# A table of formation energy, density and volume per atom for crystals of space group Pmm2

For 8 crystals of space group Pmm2, the table gives the formation energy, density and volume per atom. These are calculated values, obtained with SevenNet-0 in SevenNet.

```
crystal,formation energy (eV/atom),density (g/cm³),volume per atom (Å³)
In3Cu2Au2Sn,-0.09,10.125,20.2
In4AsN3,0.11,6.363,18.8
CuAu2Pd3Sn2,-0.29,12.318,17.1
ZrNbPb2O6,-2.19,7.905,14.6
Zr2InAuO6,-2.08,6.885,14.2
Ru11Mo,0.00,11.797,14.2
Al6CoNi3Rh2,-0.79,6.631,12.6
CrMoN2,-0.41,7.736,9.4
```

In this table there is no clear relation between the volume per atom and the density. To get the density, divide the mean atomic mass by the volume per atom. If the mass is in u and the volume in Å³, the factor 1.6605 converts the result to g/cm³. Of all the crystals listed, CuAu2Pd3Sn2 has the highest density (12.318 g/cm³) and In4AsN3 the lowest (6.363 g/cm³).